## Calculated Poisson's ratio, minimum optical phonon frequency and longitudinal speed of sound of crystals of space group Pmm2

I run MACE-MPA-0 calculations in MACE for 7 crystals of space group Pmm2, and the table shows the resulting Poisson's ratio, minimum optical phonon frequency and longitudinal speed of sound. Unlike the other columns, the mean atomic mass follows directly from the formula.

| crystal | mean atomic mass (u) | Poisson's ratio | min. optical phonon at Γ (cm⁻¹) | longitudinal speed of sound (km/s) |
|---|---|---|---|---|
| TiNbW2C4 | 70 | 0.3279 | 133.98 | 7.1 |
| Ni3Ir | 92 | 0.3174 | 112.87 | 5.4 |
| TaNb3N4 | 64 | 0.3072 | 90.21 | 7.5 |
| ZrTiCr2N4 | 37 | 0.3125 | 71.97 | 7.2 |
| Al3GaSbAs3 | 62 | 0.3048 | 63.99 | 5.1 |
| Al4Ni2PtIr | 77 | 0.3765 | 59.31 | 5.2 |
| Zn6Te2SeS3 | 69 | 0.3144 | 34.07 | 4.2 |

Crystals with a higher minimum optical phonon frequency mostly have a higher longitudinal speed of sound as well, though not without exception. Against this tendency, TiNbW2C4 has a higher minimum optical phonon frequency than TaNb3N4 (133.98 cm⁻¹ against 90.21 cm⁻¹) and yet a lower longitudinal speed of sound (7.1 km/s against 7.5 km/s). One more counterexample involves ZrTiCr2N4 and Ni3Ir. For ZrTiCr2N4 the minimum optical phonon frequency is 71.97 cm⁻¹, and for Ni3Ir it is 112.87 cm⁻¹, so Ni3Ir has the higher minimum optical phonon frequency, but the longitudinal speed of sound of Ni3Ir (5.4 km/s) is lower than that of ZrTiCr2N4 (7.2 km/s). The longitudinal speed of sound ranges from 4.2 km/s for Zn6Te2SeS3 up to 7.5 km/s for TaNb3N4.